None of the numbers below were measured. The density, formation energy and minimum direct gap of these 18 crystals of four elements were calculated with r2SCAN+rVV10 in the unnamed plane-wave code.

| crystal | density (g/cm³) | formation energy (eV/atom) | minimum direct gap (eV) |
|---|---|---|---|
| MgTiGe2O5 (P3m1) | 3.90 | -1.953 | 0.5 |
| Sr2Sb2S3O2 (C2/m) | 4.68 | -1.783 | 1.4 |
| SrLi2Nb2O7 (I4/mmm) | 4.76 | -2.962 | 2.5 |
| Ga3InTeSe3 (P3m1) | 5.25 | -0.575 | 0.8 |
| Cu2GeSe2S (Cmc2_1) | 5.36 | -0.324 | 0.3 |
| LaAl2GaO6 (R3) | 5.76 | -3.055 | 4.8 |
| LaZnPO (P4/nmm) | 5.84 | -2.111 | 0.9 |
| As4Te4SeS (P2/m) | 5.85 | -0.051 | 0.7 |
| CaTi2PbO6 (P4mm) | 6.07 | -3.028 | 3.2 |
| In2Bi2Te3S3 (Pm) | 6.47 | -0.441 | 0.8 |
| ThHfSi2O8 (I-4m2) | 6.84 | -3.523 | 5.6 |
| Ba2TiPbO6 (Amm2) | 7.22 | -2.724 | 1.7 |
| HfSiSn2O8 (Cmmm) | 7.22 | -2.572 | 3.0 |
| Bi4Te4SeS (P2/m) | 7.46 | -0.352 | 0.6 |
| TaSn2BiO6 (Amm2) | 7.51 | -1.835 | 2.7 |
| Pb4TeSeS2 (Pm) | 7.70 | -0.609 | 0.6 |
| TaNbAg2O6 (R-3) | 8.10 | -2.193 | 2.0 |
| ZrHf2Pb3O9 (Pmm2) | 9.43 | -2.788 | 3.0 |

There is a clear tendency here for a larger minimum direct gap to come with a lower formation energy. Not every crystal fits. In2Bi2Te3S3 has a minimum direct gap of 0.8 eV and MgTiGe2O5 one of 0.5 eV, so the minimum direct gap of In2Bi2Te3S3 is larger. Yet the formation energy of In2Bi2Te3S3 is higher: -0.441 eV/atom against -1.953 eV/atom. The 12 crystals that contain oxygen have a mean formation energy of -2.544 eV/atom, compared with -0.392 eV/atom for the rest. As4Te4SeS has the highest formation energy in the table, at -0.051 eV/atom, and ThHfSi2O8 the lowest, at -3.523 eV/atom.